Each row of the table belongs to one of 7 crystals of space group P6_3/mmc that contain beryllium and shows its mean nearest-neighbour distance and density, as UPET calculates them with PET-OMAD-S.

| crystal | mean nearest-neighbour distance (Å) | density (g/cm³) |
|---|---|---|
| Mg3Be | 2.8616 | 1.9 |
| TiBeSi | 2.3096 | 3.8 |
| MnBe2 | 2.1450 | 4.9 |
| ZrBeSi | 2.3607 | 5.0 |
| HfBeSi | 2.3410 | 8.6 |
| TaBeSi | 2.2961 | 9.5 |
| Hf3Be | 2.8765 | 12.3 |

We find no clear pattern between the density and the mean nearest-neighbour distance in these crystals.